## Volume per atom and density of crystals of four elements

For 11 crystals of four elements, we calculated the volume per atom and density using PBEsol as implemented in SIESTA, and the results are collected here. The mean atomic mass is not a calculated result but follows directly from the formula.

```
crystal	structure	volume per atom (Å³)	density (g/cm³)	mean atomic mass (u)
SnPbSeS	P2/m	26.5	6.84	109.2
Zn2Pb2SeS3	P3m1	26.3	5.68	90.0
Ga2CuAgSe4	I-4	23.7	5.49	78.3
MgCdSeS	P3m1	25.9	3.97	61.9
Na3Bi2PS6	P-3m1	22.1	4.45	59.2
Li2BiSbS4	Pmma	20.8	4.73	59.1
Mg3CdI2N2	Cmm2	22.4	4.32	58.4
ZrMoSiC	R3m	14.3	6.61	56.8
Ba2YCu3O7	Pmmm	13.1	6.51	51.2
Na2MgZnAs2	P-4m2	21.1	3.74	47.6
AlInCO	P3m1	13.9	5.08	42.5
```

In this set, the volume per atom spans 13.1 Å³ (Ba2YCu3O7) to 26.5 Å³ (SnPbSeS). The mean atomic mass and the volume per atom broadly rise together: where the mean atomic mass is higher, the volume per atom is mostly larger. For ZrMoSiC and Na2MgZnAs2 the pattern is reversed: ZrMoSiC leads in mean atomic mass (56.8 u against 47.6 u), yet its volume per atom is smaller (14.3 Å³ against 21.1 Å³). On average, the volume per atom is 25.6 Å³ for the 4 crystals that contain selenium and 18.2 Å³ for the others. Calculations of this kind do not show whether all of these crystals can be made, and some of them exist only on paper.